Crystals of space group P6/mmm compared by transverse speed of sound, c-axis phonon-limited resistivity at 300 K and electron mean free path at 300 K

The table lists the transverse speed of sound, c-axis phonon-limited resistivity at 300 K and electron mean free path at 300 K of 12 crystals of space group P6/mmm, all calculated with PBEsol in the unnamed code.

| crystal | transverse speed of sound (km/s) | c-axis phonon-limited resistivity at 300 K (μΩ cm) | electron mean free path at 300 K (nm) |
|---|---|---|---|
| MgCu2 | 2.6 | 7.70 | 14 |
| TaB2 | 4.1 | 9.45 | 7 |
| ZrB2 | 6.3 | 5.65 | 51 |
| Cu2Mo | 3.1 | 19.90 | 4 |
| Ni3CuSn2 | 2.5 | 3.81 | 22 |
| VB2 | 7.0 | 6.32 | 10 |
| In2Ni3Sn | 2.5 | 4.66 | 14 |
| TaCu2 | 2.6 | 4.69 | 12 |
| InNi3Sn2 | 2.6 | 3.90 | 20 |
| NbB2 | 5.6 | 8.39 | 8 |
| LaCu2 | 1.6 | 26.67 | 6 |
| TiCu2 | 2.9 | 16.07 | 4 |

In this table, the c-axis phonon-limited resistivity at 300 K and the transverse speed of sound show no clear relation.